In the table below are the minimum direct gap and density of 10 crystals that contain tellurium. These values were not taken from elsewhere but calculated by us with PBEsol in the unnamed code.

```
crystal,structure,minimum direct gap (eV),density (g/cm³)
HgTe,P3_221,0.6,9.1
Pb2TeSe,C2/m,0.4,8.3
TeO3,Pnma,1.4,6.1
KLuTe2,R-3m,2.1,5.9
ZnTe,zinc blende,1.2,5.7
ZnTe,wurtzite,1.3,5.7
Zn3BeTe4,P-43m,1.8,5.6
ZnBeTeSe,Pmm2,1.4,5.3
BeTe,zinc blende,3.6,5.2
MgTe,zinc blende,2.3,3.8
```

There is a general tendency for the density to be lower where the minimum direct gap is larger, even if not every crystal follows it. This tendency does not hold everywhere. TeO3 has a larger minimum direct gap than ZnTe (zinc blende) (1.4 eV against 1.2 eV), yet its density of 6.1 g/cm³ is higher than the 5.7 g/cm³ of ZnTe (zinc blende). Likewise, KLuTe2 does not follow the pattern when set beside ZnBeTeSe. Its minimum direct gap is larger (2.1 eV compared with 1.4 eV), while its density is higher (5.9 g/cm³ compared with 5.3 g/cm³). If we group together the 3 crystals that contain beryllium, their mean minimum direct gap comes to 2.3 eV, while the other crystals average 1.3 eV.